Calculations with PBE+D3(BJ) in SIESTA yield the band gap and formation energy of 18 crystals that contain selenium, which the table collects. Unlike the other columns, the mean atomic mass is taken from the formula, not from the calculations.

```
crystal             band gap (eV)  formation energy (eV/atom)  mean atomic mass (u)
Si2Se3S (Cm)                  1.8                       −0.47                  54.2
AlGaInSe2S (Cm)               1.1                       −0.66                  66.9
ZnGa2Se4 (Aem2)               1.2                       −0.61                  74.4
MgZnCd2Se4 (Imm2)             1.2                       −0.72                  78.8
AlGaIn2Se6 (P-6m2)            0.0                       −0.50                  80.0
Ga4Te2SeS (Pm)                0.6                       −0.47                  80.6
Ga8Te4Se3S (P3m1)             0.2                       −0.43                  83.6
ZnHgSeS (P3m1)                0.4                       −0.45                  94.3
Cd3TeSeS (Cm)                 0.6                       −0.50                  96.0
GaIn3TeSe3 (Cm)               0.3                       −0.45                  97.3
Cd2TeSe (R3m)                 0.3                       −0.34                 107.8
Cd6Te4SeS (C222)              0.7                       −0.38                 108.0
Sb2Te2Se (R-3m)               0.0                       −0.21                 115.5
Te5Se (C2)                    0.0                        0.01                 119.5
CdHgTeSe (P3m1)               0.0                       −0.29                 129.9
CdHg4Se5 (I-4m2)              0.0                       −0.30                 131.0
InBi3Te3Se3 (R3m)             0.3                       −0.34                 136.1
Hg6Te4SeS (C222)              0.0                       −0.18                 152.1
```

A higher mean atomic mass is, for the most part, accompanied by a higher formation energy. Compare InBi3Te3Se3 and Sb2Te2Se: the first has the higher mean atomic mass, 136.1 u against 115.5 u, but its formation energy is lower, −0.34 eV/atom against −0.21 eV/atom. The mean formation energy is −0.59 eV/atom for the 3 crystals that contain zinc and −0.37 eV/atom for the others. The highest formation energy in the table belongs to Te5Se, the lowest formation energy to MgZnCd2Se4. The calculations say nothing about whether each of these crystals can be made. Some of them have so far existed only on paper.